This table contains 8 crystals that contain oxygen. Their volume per atom, band gap and density were computed in VASP with LDA.

```
crystal           volume per atom (Å³)  band gap (eV)  density (g/cm³)
Ta4Se7O (P3m1)                  19.462            0.0              9.2
ThSeO (P4/nmm)                  18.345            0.5              9.9
MgCdSn2O4 (P4mm)                13.549            0.6              6.7
Ba2ZnWO6 (Fm-3m)                12.865            2.8              8.0
La3ScO6 (P3m1)                  14.351            3.3              6.5
Zr3TiO8 (I-42m)                 10.662            3.4              5.8
MgGa2O4 (spinel)                10.158            3.5              5.3
LiAsO3 (R-3)                     9.255            3.9              4.7
```

Of all entries, Ta4Se7O has the largest volume per atom, at 19.462 Å³, while LiAsO3 has the smallest, at 9.255 Å³. Where the band gap is larger, the volume per atom is mostly smaller. Against the trend, a larger band gap is found for La3ScO6 than for MgCdSn2O4 (3.3 eV and 0.6 eV), whereas the volume per atom of La3ScO6 is larger: 14.351 Å³, compared with 13.549 Å³. The volumes given by LDA usually fall slightly below measured values. As a result, the densities are slightly too high.